The table lists the band gap and effective electron mass of 19 crystals of four elements, calculated with RPBE in VASP. The structures had been relaxed beforehand with a different method, PBE. The formula alone fixes the mean atomic mass, so it is not a result of the calculations.

```
crystal,band gap (eV),electron mass (mₑ),mean atomic mass (u)
AlGaInAs3 (Imm2),0.4,0.034,73
AlIn2As2P (Imm2),0.5,0.047,73
YScInN3 (Cmmm),0.5,0.107,48
YAlIn2N4 (Cm),0.7,0.146,50
Al2Ga6P7N (Pm),0.8,0.168,44
Cs3Rb2Ca2As3 (Imm2),0.3,0.196,87
AlGaIn2O6 (R3),2.1,0.222,42
YSc3GaN5 (R3m),0.4,0.301,36
YSc2Al2N5 (R3m),0.4,0.331,30
ZnCdHg4Te6 (C2),0.7,0.337,145
YScInN3 (Cmcm),1.0,0.409,48
ZrHfGe2O8 (I-4m2),4.1,0.490,45
YSc2In2N5 (R3m),1.3,0.578,48
NbPb2SbO6 (Amm2),1.7,0.612,73
Sr3MgNb2O9 (P-3m1),2.8,0.697,41
BaZr2PbO6 (Pmm2),3.4,0.699,62
Ba2TaAlO6 (Fm-3m),3.6,0.897,58
BaZrAl2O6 (R32),3.1,0.907,38
KLiNb2O6 (R3m),1.1,2.729,33
```

The effective electron mass ranges from 0.034 mₑ for AlGaInAs3 to 2.729 mₑ for KLiNb2O6. Where the effective electron mass is larger, the band gap tends to be larger as well. An exception: KLiNb2O6 has a larger effective electron mass than ZrHfGe2O8 (2.729 mₑ against 0.490 mₑ), and still its band gap of 1.1 eV is smaller than that of ZrHfGe2O8, 4.1 eV. Averaged over the 3 crystals that contain niobium, the effective electron mass is 1.346 mₑ, against 0.367 mₑ for the others.